**Films with (110) faces that contain rhodium, calculated mean nearest-neighbour distance and work function**

In the table below, 7 films with (110) faces that contain rhodium are listed together with their mean nearest-neighbour distance and work function, which were calculated with PBE using Quantum ESPRESSO 7.5.

```
crystal        crystal structure    film  mean nearest-neighbour distance (Å)  work function (eV)
PtRhPb4(110)                Cmme  10.1 Å                                 2.82               3.975
CdRh2Pb3(110)               Fmm2   7.5 Å                                 2.78               3.993
MgRh(110)              CsCl type   6.6 Å                                 2.66               4.367
Al2RhRu(110)              P4/mmm  10.6 Å                                 2.56               4.726
Al2CoRh(110)              P4/mmm   6.2 Å                                 2.49               4.790
FeRh(110)              CsCl type   8.5 Å                                 2.56               4.799
RhRe(110)                 P4/mmm   5.7 Å                                 2.65               4.929
```

As a rule, the crystals with the larger work function are those with the smaller mean nearest-neighbour distance. This does not hold for RhRe(110) and Al2CoRh(110). The work function of RhRe(110) is larger (4.929 eV against 4.790 eV), but its mean nearest-neighbour distance is larger (2.65 Å against 2.49 Å). The work function ranges from 3.975 eV for PtRhPb4(110) to 4.929 eV for RhRe(110).